Table of volume per atom and shear modulus, calculated with PBE in the unnamed plane-wave code, covering 10 crystals of space group Amm2.

```
crystal        volume per atom (Å³)  shear modulus (GPa)
ZnCd3SeS3                      25.4                 19.3
Sr2NbBiO6                      23.9                 12.8
Rb3KNiHgO4                     23.9                 12.1
Al4SbAsP2                      23.6                 39.3
CdCu3SeS3                      20.2                 14.3
Na12CuAgAu2O8                  18.3                 15.3
IrMoO5                         13.2                 80.5
TiPN3                          13.0                 62.5
MgZnGe4O10                     11.1                 66.8
V2W5N7                          9.9                195.5
```

The highest shear modulus in the table is that of V2W5N7 (195.5 GPa), the lowest that of Rb3KNiHgO4 (12.1 GPa). On the whole, crystals with a larger volume per atom have a lower shear modulus, though not without exception. Compare ZnCd3SeS3 with CdCu3SeS3: ZnCd3SeS3 has the larger volume per atom (25.4 Å³ against 20.2 Å³) but the higher shear modulus (19.3 GPa against 14.3 GPa). A further case: volume per atom is 23.6 Å³ for Al4SbAsP2 and 18.3 Å³ for Na12CuAgAu2O8, so Al4SbAsP2 has the larger volume per atom. Even so, the shear modulus of Al4SbAsP2 (39.3 GPa) is higher than that of Na12CuAgAu2O8 (15.3 GPa).